Results for crystals of space group Pm that contain phosphorus: volume per atom and formation energy

For 8 crystals of space group Pm that contain phosphorus, the volume per atom and formation energy were calculated with PBEsol using GPAW 26.7.0, and the results are collected in the table below.

```
crystal,volume per atom (Å³),formation energy (eV/atom)
Cs2PNO6,22.36,-1.571
Rb2PNO6,19.34,-1.555
K2PNO6,17.16,-1.554
Na2PNO6,13.89,-1.490
FeCo4W3P4,11.64,-0.548
Al10Sb3As2P5,23.35,-0.361
Ta2NbAs2P,17.60,-0.288
SiGe5P8,22.35,0.201
```

The formation energy ranges from -1.571 eV/atom for Cs2PNO6 to 0.201 eV/atom for SiGe5P8. There is no obvious connection between the volume per atom and the formation energy of these crystals. Although the volume per atom of Cs2PNO6 (22.36 Å³) is close to that of SiGe5P8 (22.35 Å³), their formation energy differs markedly: -1.571 eV/atom against 0.201 eV/atom.